## A table of densities of states near the Fermi level for crystals of space group P-62m

For 8 crystals of space group P-62m, the densities of states near the Fermi level were calculated with optB88-vdW using CP2K, and the results are collected in the following table. The crystal structures had been relaxed beforehand with r2SCAN. The mean atomic mass follows from the chemical formula alone and is not a result of the calculations.

| crystal | mean atomic mass (u) | DOS within 0.2 eV of the Fermi level (states/eV per atom) |
|---|---|---|
| Sc2Si | 39 | 1.4 |
| Ti2Si | 41 | 0.6 |
| Zr2Si | 70 | 0.8 |
| Mo2Si | 73 | 0.6 |
| TiPdGe | 76 | 0.6 |
| Pd6Si2Ge | 85 | 0.2 |
| HfGaNi | 102 | 0.3 |
| HfReSi | 131 | 0.3 |

Sc2Si has the highest density of states near the Fermi level in the table, 1.4 states/eV per atom, and Pd6Si2Ge the lowest density of states near the Fermi level, 0.2 states/eV per atom. On the whole, a higher mean atomic mass goes with a lower density of states near the Fermi level in this table. Compared with Pd6Si2Ge, HfReSi has the higher mean atomic mass (131 u against 85 u). Even so, its density of states near the Fermi level is higher: 0.3 states/eV per atom against 0.2 states/eV per atom.